# Maximum gap near the Fermi level and maximum atomic spin moment across point defects in crystals that contain oxygen

For 14 point defects in crystals that contain oxygen, the maximum gap near the Fermi level and maximum atomic spin moment were calculated with WC, using GPAW 26.7.0. The results are collected in the table that follows. Before these calculations, the structures were relaxed with a different method, r2SCAN.

| crystal | crystal structure | defect | max. gap near the Fermi level (eV) | max. spin moment of an atom (μB) |
|---|---|---|---|---|
| CoH4Cl2O2 | C2/m | Fe-doped, cell of 36 atoms | 0.30 | 3.55 |
| TiSiO4 | F-43m | Nb-doped, cell of 24 atoms | 3.92 | 0.49 |
| HfO2 | P4_2/mnm | Hf vacancy, cell of 23 atoms | 3.61 | 0.46 |
| SnO2 | rutile | 25% Na | 1.10 | 0.45 |
| NbAlO4 | C2/m | 25% Sn | 3.18 | 0.41 |
| WSnO4 | P2_13 | In-doped, cell of 24 atoms | 1.66 | 0.28 |
| Li2SiO3 | Cmc2_1 | B-doped, cell of 36 atoms | 4.77 | 0.27 |
| Mg3Zn2CdO6 | P3m1 | Mg vacancy (site 2 of 3), cell of 35 atoms | 0.91 | 0.27 |
| LaY2AlO6 | R3 | 16.7% N | 2.65 | 0.26 |
| YNbO4 | C2/c | 12.5% N | 2.25 | 0.25 |
| NbSbO4 | Pna2_1 | 25% Sn | 1.22 | 0.25 |
| Mg2ZnCdS2O2 | Pm | 25% N | 0.48 | 0.24 |
| YAsO4 | I4_1/a | Hf-doped, cell of 24 atoms | 1.83 | 0.23 |
| Sn2O3 | – | Bi-doped, sheet, cell of 30 atoms | 2.15 | 0.12 |

In this table, the maximum atomic spin moment and the maximum gap near the Fermi level show no clear relation to each other. The spread in maximum atomic spin moment is bounded by Bi-doped Sn2O3, at 0.12 μB, and Fe-doped CoH4Cl2O2, at 3.55 μB.